Calculated band gaps of crystals that contain fluorine

We calculated the band gaps of 14 crystals that contain fluorine with HSE03, using VASP, and collected the results in the table below. Relaxation of the structures was done separately, with PBE. The mean atomic mass is not a calculated result. It follows from the formula.

| crystal | band gap (eV) | mean atomic mass (u) |
|---|---|---|
| Na2ScTe2F (Cmmm) | 0.8 | 61 |
| BaZnAsF (P4/nmm) | 0.9 | 74 |
| BaZnPF (P4/nmm) | 1.1 | 63 |
| PdPtF8 (C2) | 1.7 | 45 |
| BaCeO2F2 (R3m) | 3.3 | 58 |
| Cs3Br2F (P-6m2) | 5.1 | 96 |
| KNaZn2F6 (Fm-3m) | 5.5 | 31 |
| NiF2 (P4_2/mnm) | 5.6 | 32 |
| RbAsF6 (R-3) | 7.0 | 34 |
| Rb2SnF6 (P-3m1) | 7.1 | 45 |
| KGaF4 (I-4m2) | 7.2 | 31 |
| KF (rock salt) | 7.7 | 29 |
| KScF4 (I-4m2) | 8.0 | 27 |
| KAlF4 (I-4m2) | 8.3 | 24 |

By band gap, KAlF4 comes out on top with 8.3 eV and Na2ScTe2F at the bottom with 0.8 eV. Where the mean atomic mass is higher, the band gap is usually smaller. Compare Cs3Br2F and Na2ScTe2F. The mean atomic mass is 96 u for Cs3Br2F and 61 u for Na2ScTe2F, so Cs3Br2F has the higher mean atomic mass. Still, its band gap of 5.1 eV is larger than the 0.8 eV of Na2ScTe2F. Crystals that contain barium (3 of them) average 1.8 eV in band gap, against 5.8 eV for the remainder. A calculation like this says nothing about whether each crystal can be made. A few of them are known only on paper.